We calculated the formation energy and mean nearest-neighbour distance of 10 crystals of three elements with optPBE-vdW, running the calculations in VASP 6.6.1. The table gathers the results. The mean atomic mass was not calculated in the usual sense. You can get it from the formula alone.

| crystal | structure | mean atomic mass (u) | formation energy (eV/atom) | mean nearest-neighbour distance (Å) |
|---|---|---|---|---|
| LuCuO2 | R-3m | 67.63 | -2.5698 | 1.95 |
| HfNbN2 | P6_3/mmc | 74.85 | -1.4843 | 2.25 |
| Ta3NbS8 | R3m | 74.35 | -1.2000 | 2.49 |
| Zr3SeS5 | R3 | 56.99 | -1.6844 | 2.60 |
| HfTi3Se8 | P-3m1 | 79.49 | -1.1998 | 2.60 |
| SiSbTe3 | R-3 | 106.53 | -0.1157 | 2.63 |
| Ga2TeSe2 | R3m | 85.00 | -0.3254 | 2.67 |
| Sn2TeS3 | R-3m | 76.87 | -0.3779 | 2.69 |
| InNi2Au | P4/mmm | 107.29 | -0.0932 | 2.73 |
| TiAuPd | Cmmm | 117.09 | -0.5704 | 2.75 |

In this table, formation energy and mean atomic mass tend to move in the same direction, with a higher formation energy in most cases pairing with a higher mean atomic mass. SiSbTe3 and TiAuPd run against this tendency. SiSbTe3 has the higher formation energy of the two (-0.1157 eV/atom and -0.5704 eV/atom), while its mean atomic mass is lower (106.53 u and 117.09 u).